# Computed maximum gap near the Fermi level and maximum atomic spin moment for point defects in crystals that contain aluminium

Here we look at 8 point defects in crystals that contain aluminium. For each one, the maximum gap near the Fermi level and maximum atomic spin moment were computed with optB86b-vdW, using VASP, and the results are collected in the table. The geometry of each crystal comes from an earlier relaxation with PBEsol, a separate method.

| crystal | crystal structure | defect | max. gap near the Fermi level (eV) | max. spin moment of an atom (μB) |
|---|---|---|---|---|
| Na3AlP2 | Ibam | Al vacancy, cell of 23 atoms | 1.07 | 0.260 |
| LaAlO3 | R-3c | W-doped, cell of 40 atoms | 2.46 | 2.176 |
| YAl3O6 | R3 | Al vacancy (site 2 of 3), cell of 39 atoms | 4.88 | 0.317 |
| Al5BN6 | R3 | B interstitial, cell of 49 atoms | 1.46 | 0.252 |
| Al2Ga2GeO8 | Cm | Ga vacancy (4-fold site), cell of 25 atoms | 2.93 | 0.568 |
| Al3GaO6 | Cm | Pb-doped, cell of 30 atoms | 2.02 | 0.264 |
| AlGa2N3 | Imm2 | Al vacancy, cell of 29 atoms | 1.69 | 0.425 |
| Al3B5N8 | Cm | S-doped, cell of 32 atoms | 0.68 | 0.210 |

There is a tendency here, though not a strict law. A larger maximum atomic spin moment generally goes with a larger maximum gap near the Fermi level. Not every pair follows this rule. W-doped LaAlO3 has a larger maximum atomic spin moment than the Al vacancy in YAl3O6 (2.176 μB against 0.317 μB), yet its maximum gap near the Fermi level is smaller: 2.46 eV against 4.88 eV.